### Electron affinity, ionisation energy, band gap and surface energy of films with (11-20) faces

The table contains 9 films with (11-20) faces together with their electron affinity, ionisation energy, band gap and surface energy, which were calculated with PBE in VASP.

```
crystal             crystal structure   film  electron affinity (eV)  ionisation energy (eV)  band gap (eV)  surface energy (J/m²)
Al2O3(11-20)                     R-3c  9.6 Å                    3.71                    6.94           3.22                    1.9
LiGaS2(11-20)                     R3m  7.2 Å                    3.42                    6.40           2.98                    0.0
GaAl3N4(11-20)                   P3m1  7.9 Å                    3.33                    5.64           2.31                    2.1
Al2GaIn2P5(11-20)                 R3m  8.0 Å                    4.04                    5.47           1.42                    0.7
Al2Ga2Sb3As(11-20)                R3m  4.3 Å                    3.72                    5.08           1.37                    0.4
GaAlP2(11-20)                     R3m  7.8 Å                    4.22                    5.58           1.37                    0.8
Ga2InSb2P(11-20)                 P3m1  8.7 Å                    3.92                    4.78           0.86                    0.3
NaBiTeSe(11-20)                   R3m  6.5 Å                    3.98                    4.57           0.59                    0.5
Rb4AuIrC4(11-20)                P-3m1  8.3 Å                    1.96                    2.15           0.19                    0.3
```

Al2O3(11-20) came out with the largest band gap, 3.22 eV, and Rb4AuIrC4(11-20) with the smallest band gap, 0.19 eV. When the crystals were compared, those with a larger band gap mostly also had a higher ionisation energy. An exception to this was Al2GaIn2P5(11-20): its band gap (1.42 eV) was larger than that of GaAlP2(11-20) (1.37 eV), but its ionisation energy (5.47 eV) was lower than that of GaAlP2(11-20) (5.58 eV).